## Computed heat capacity at 300 K, band gap, maximum zone-centre phonon frequency without LO shift and Debye temperature for crystals that contain aluminium

We report the calculated heat capacity at 300 K, band gap, maximum zone-centre phonon frequency without LO shift and Debye temperature of 11 crystals that contain aluminium. All values come from r2SCAN runs in VASP 6.6.1.

```
crystal               isobaric heat capacity at 300 K (J/(K·mol of atoms))  band gap (eV)  max. phonon at Γ, no LO shift (cm⁻¹)  elastic Debye temperature (K)
AlGaRu2 (Heusler)                                                    23.70           0.00                                   322                         487.29
Al2Cu (I4/mcm)                                                       23.50           0.00                                   334                         427.36
Al2Pd (antifluorite)                                                 23.32           0.00                                   282                         354.03
NbAl (Cmmm)                                                          22.96           0.00                                   321                         458.55
AlNi (C2/m)                                                          22.55           0.00                                   399                         540.38
Sc3AlO (Pm-3m)                                                       22.47           0.00                                   497                         570.10
Al2Ru (Fddd)                                                         21.56           0.17                                   477                         593.51
NbAlO4 (P2/c)                                                        17.45           3.68                                   849                         672.50
AlGaO3 (R3c)                                                         17.18           4.74                                   731                         799.18
Al2O3 (C2/m)                                                         15.78           5.57                                   848                         887.32
AlN (P4_2/mnm)                                                       14.95           4.53                                   835                         878.35
```

A higher heat capacity at 300 K mostly goes with a lower Debye temperature. Compared with Al2Pd, AlGaRu2 has a higher heat capacity at 300 K, 23.70 J/(K·mol of atoms) against 23.32 J/(K·mol of atoms), and nevertheless a higher Debye temperature, 487.29 K against 354.03 K. Among these crystals, the heat capacity at 300 K of AlGaRu2 is highest, at 23.70 J/(K·mol of atoms). That of AlN is lowest, at 14.95 J/(K·mol of atoms).